## Crystals of three elements: maximum zone-centre phonon frequency without LO shift, band gap and mean nearest-neighbour distance

We calculated maximum zone-centre phonon frequency without LO shift, band gap and mean nearest-neighbour distance for 14 crystals of three elements. The method was PBE+rVV10L. The program was VASP. The results are listed below.

| crystal | structure | max. phonon at Γ, no LO shift (cm⁻¹) | band gap (eV) | mean nearest-neighbour distance (Å) |
|---|---|---|---|---|
| SiCO4 | F-43m | 1291 | 5.570 | 1.410 |
| AlBN2 | P3m1 | 1006 | 4.167 | 1.647 |
| ScAlN2 | P3m1 | 659 | 3.111 | 1.949 |
| Zn2IN | P3m1 | 574 | 0.150 | 2.158 |
| ZrRu3C | Pm-3m | 525 | 0.000 | 2.208 |
| Cs2PdC2 | P-3m1 | 1815 | 1.668 | 2.235 |
| PbZrO3 | cubic perovskite | 537 | 2.311 | 2.259 |
| FeSeS | Pmn2_1 | 393 | 0.516 | 2.273 |
| HgHF | half-Heusler | 228 | 0.703 | 2.378 |
| Ga2AsP | P-4m2 | 336 | 0.881 | 2.410 |
| Zn2TeSe | P3m1 | 204 | 0.426 | 2.522 |
| In2AsP | P-4m2 | 285 | 0.000 | 2.602 |
| LiPd2As | Heusler | 358 | 0.000 | 2.649 |
| SnPb3Se4 | Pm-3m | 97 | 0.000 | 3.066 |

The maximum zone-centre phonon frequency without LO shift ranges from 97 cm⁻¹ for SnPb3Se4 to 1815 cm⁻¹ for Cs2PdC2. The maximum zone-centre phonon frequencies without LO shift mostly run against the mean nearest-neighbour distances. A crystal with a larger mean nearest-neighbour distance usually has a lower maximum zone-centre phonon frequency without LO shift. Compare Cs2PdC2 with ScAlN2. The mean nearest-neighbour distance of Cs2PdC2, 2.235 Å, is larger than the 1.949 Å of ScAlN2. The maximum zone-centre phonon frequency without LO shift of Cs2PdC2, 1815 cm⁻¹, is higher than the 659 cm⁻¹ of ScAlN2. This goes against the tendency. The tendency also fails for LiPd2As and HgHF. LiPd2As has the larger mean nearest-neighbour distance of the two, with 2.649 Å compared to 2.378 Å. Its maximum zone-centre phonon frequency without LO shift of 358 cm⁻¹ is nevertheless higher than the 228 cm⁻¹ of HgHF. The mean maximum zone-centre phonon frequency without LO shift is 1210 cm⁻¹ for the 3 crystals that contain carbon. For the remaining crystals it is 425 cm⁻¹.